### Calculated Debye temperature and linear thermal expansion coefficient at 300 K of crystals of space group P4/nmm

The table below lists the Debye temperature and linear thermal expansion coefficient at 300 K of 12 crystals of space group P4/nmm. All values were calculated with PBEsol using VASP 6.6.1.

| crystal | elastic Debye temperature (K) | linear thermal expansion at 300 K (×10⁻⁶/K) |
|---|---|---|
| BaHI | 196.7 | 23.05 |
| BaBrF | 217.5 | 22.28 |
| NaMgSb | 239.1 | 23.78 |
| HfAu | 257.1 | 8.91 |
| HfSnSe | 285.5 | 10.95 |
| Cu2Sb | 295.7 | 17.52 |
| CuW | 303.2 | 8.35 |
| NaMgAs | 311.4 | 23.25 |
| HfGeS | 403.9 | 8.98 |
| TaSiAs | 438.9 | 7.04 |
| TaSiGe | 449.9 | 7.48 |
| TaRuN | 503.4 | 6.70 |

There is a tendency in the table for the linear thermal expansion coefficient at 300 K to be smaller where the Debye temperature is higher. NaMgAs and HfAu are one example that goes against this tendency. NaMgAs has the higher Debye temperature (311.4 K against 257.1 K), but its linear thermal expansion coefficient at 300 K is larger: 23.25 ×10⁻⁶/K against 8.91 ×10⁻⁶/K. If we take the 3 crystals that contain tantalum, their mean Debye temperature is 464.1 K. For the remaining crystals it is 278.9 K.